### On the maximum zone-centre phonon frequency without LO shift, transverse speed of sound and longitudinal speed of sound of crystals that contain niobium

For 10 crystals that contain niobium, maximum zone-centre phonon frequency without LO shift, transverse speed of sound and longitudinal speed of sound were calculated with PBE in VASP and are tabulated below. Only the mean atomic mass is not a calculated quantity, as it is set by the formula.

```
crystal          structure  max. phonon at Γ, no LO shift (cm⁻¹)  transverse speed of sound (km/s)  longitudinal speed of sound (km/s)  mean atomic mass (u)
Ta7Nb                Im-3m                                   182                              1.95                               4.184                 169.9
NbAl3Pt2            Pmc2_1                                   381                              1.94                               4.586                  94.0
NbZn2          cubic Laves                                   322                              3.23                               5.595                  74.6
NbNiSi            P4_2/mmc                                   314                              2.48                               5.767                  59.9
NbRu3           Cu3Au type                                   197                              3.41                               6.303                  99.0
LuNbO4                Cmmm                                   767                              3.45                               6.405                  55.3
Ta2NbSi6              C222                                   397                              4.25                               6.878                  69.3
NbC            zinc blende                                   578                              3.33                               6.948                  52.5
SrNbO3    cubic perovskite                                   579                              3.85                               7.107                  45.7
NbAlO4              I4_1/a                                   784                              3.34                               7.383                  30.6
```

Of all entries, NbAlO4 has the highest longitudinal speed of sound, at 7.383 km/s, and Ta7Nb the lowest, at 4.184 km/s. Broadly, a crystal with a higher mean atomic mass has a lower longitudinal speed of sound. One case against the tendency is NbRu3 versus NbZn2: mean atomic mass 99.0 u against 74.6 u, but longitudinal speed of sound 6.303 km/s against 5.595 km/s, so the longitudinal speed of sound of NbRu3 is higher. Crystals that contain oxygen (3 in all) average 6.965 km/s in longitudinal speed of sound, against 5.752 km/s for the remaining ones.